# Young's modulus and elastic constant C11 for crystals of three elements

The table lists 17 crystals of three elements with their Young's modulus and elastic constant C11. All values were calculated with MACE-MPA-0 in MACE.

```json
[
  {"crystal": "V3Zn8Ag", "structure": "P4/mmm", "Young's modulus (GPa)": 142.8, "C11 (GPa)": 157.33},
  {"crystal": "W2Si3Ge", "structure": "I4_1md", "Young's modulus (GPa)": 440.3, "C11 (GPa)": 557.90},
  {"crystal": "ScNb3Al12", "structure": "P4mm", "Young's modulus (GPa)": 181.7, "C11 (GPa)": 197.93},
  {"crystal": "Fe2SbSe", "structure": "P-6m2", "Young's modulus (GPa)": 99.4, "C11 (GPa)": 112.83},
  {"crystal": "CoIr2Si6", "structure": "P-3m1", "Young's modulus (GPa)": 90.3, "C11 (GPa)": 212.66},
  {"crystal": "Li3TlTe3", "structure": "Pm-3m", "Young's modulus (GPa)": 28.0, "C11 (GPa)": 51.10},
  {"crystal": "AlCuAg", "structure": "I4mm", "Young's modulus (GPa)": 62.7, "C11 (GPa)": 99.11},
  {"crystal": "AlB2N3", "structure": "I-4m2", "Young's modulus (GPa)": 438.3, "C11 (GPa)": 599.97},
  {"crystal": "Mn2Ni3Pt3", "structure": "P4mm", "Young's modulus (GPa)": 248.2, "C11 (GPa)": 301.33},
  {"crystal": "Sr4Bi2O", "structure": "I4/mmm", "Young's modulus (GPa)": 63.7, "C11 (GPa)": 79.18},
  {"crystal": "Co3Ru2W", "structure": "P3m1", "Young's modulus (GPa)": 259.8, "C11 (GPa)": 399.10},
  {"crystal": "Li6MgCl8", "structure": "Fm-3m", "Young's modulus (GPa)": 46.0, "C11 (GPa)": 50.09},
  {"crystal": "ScRe6Ge6", "structure": "P6/mmm", "Young's modulus (GPa)": 147.7, "C11 (GPa)": 299.38},
  {"crystal": "Li2SnPb", "structure": "P4/mmm", "Young's modulus (GPa)": 36.7, "C11 (GPa)": 55.67},
  {"crystal": "NaPd2O3", "structure": "R-3m", "Young's modulus (GPa)": 40.2, "C11 (GPa)": 109.31},
  {"crystal": "In2CdS4", "structure": "I-4", "Young's modulus (GPa)": 43.0, "C11 (GPa)": 39.93},
  {"crystal": "HfFeB", "structure": "P-62m", "Young's modulus (GPa)": 303.1, "C11 (GPa)": 352.40}
]
```

The largest value of the Young's modulus is 440.3 GPa, for W2Si3Ge. The smallest is 28.0 GPa, for Li3TlTe3. Crystals with a higher elastic constant C11 mostly have a higher Young's modulus as well. This is a tendency, and exceptions occur. Against the trend, the Young's modulus of CoIr2Si6 is lower than that of V3Zn8Ag, at 90.3 GPa against 142.8 GPa. This holds although the elastic constant C11 of CoIr2Si6 is higher, at 212.66 GPa against 157.33 GPa. Split the table by whether the crystals contain lithium. The 3 that do have a mean Young's modulus of 36.9 GPa. The others average 182.9 GPa.